### Computed outward shift of the neighbours, defect formation energy and maximum shift of a host atom for point defects in crystals that contain calcium

For 11 point defects in crystals that contain calcium, the outward shift of the neighbours, defect formation energy and maximum shift of a host atom were calculated with PBEsol using VASP 6.6.1 and are given below.

```
crystal     crystal structure                                                                         defect  mean outward shift of neighbours (Å)  defect formation energy (eV)  max. shift of a host atom (Å)
CaRh2B2                  Fddd                                            Ca-on-Rh antisite, cell of 30 atoms                                  0.30                         4.440                          0.694
CaMgSi                   Pnma                                            Mg-on-Si antisite, cell of 24 atoms                                  0.10                         2.220                          0.122
CaMg5Te6                   Cm                              Mg-on-Te antisite (site 6 of 6), cell of 24 atoms                                 -0.10                         4.203                          1.433
Ca3Ag3As2P              P-62m                                            Ag-on-Ca antisite, cell of 27 atoms                                 -0.02                         3.217                          0.091
CaMn2Sb2                P-3m1  Ca-on-Sb antisite, −2.4% biaxial strain in the (0001) plane, cell of 30 atoms                                 -0.31                         3.545                          0.569
CaRh2             cubic Laves                                                   Ca vacancy, cell of 23 atoms                                 -0.02                         3.731                          0.322
CaV2O6                   C2/m                                      O vacancy (site 2 of 3), cell of 26 atoms                                  0.14                         4.831                          0.314
SrCaSi                   Pnma                                            Ca-on-Sr antisite, cell of 24 atoms                                 -0.02                         0.031                          0.052
Ca2Y2As2C               P-6m2                               Ca-on-Y antisite (3-fold site), cell of 28 atoms                                  0.10                         1.104                          0.103
CaScPt4                 F-43m                                            Pt-on-Sc antisite, cell of 24 atoms                                 -0.02                         2.622                          0.183
Ca2AuAs                  Immm     Au-on-Ca antisite, −3% biaxial strain in the (110) plane, cell of 32 atoms                                 -0.07                         2.168                          0.207
```

- The defect formation energy and the maximum shift of a host atom tend to rise together: a higher defect formation energy usually comes with a larger maximum shift of a host atom.
- The tendency fails for the Ag-on-Ca antisite in Ca3Ag3As2P and the Au-on-Ca antisite in Ca2AuAs. Although the Ag-on-Ca antisite in Ca3Ag3As2P has the higher defect formation energy, 3.217 eV against 2.168 eV, its maximum shift of a host atom of 0.091 Å is smaller than the 0.207 Å of the Au-on-Ca antisite in Ca2AuAs.
- Of the crystals listed, the O vacancy in CaV2O6 has the highest defect formation energy (4.831 eV) and the Ca-on-Sr antisite in SrCaSi the lowest (0.031 eV).

Energies of the neutral defects are referenced to the pure elements, with which atoms are exchanged.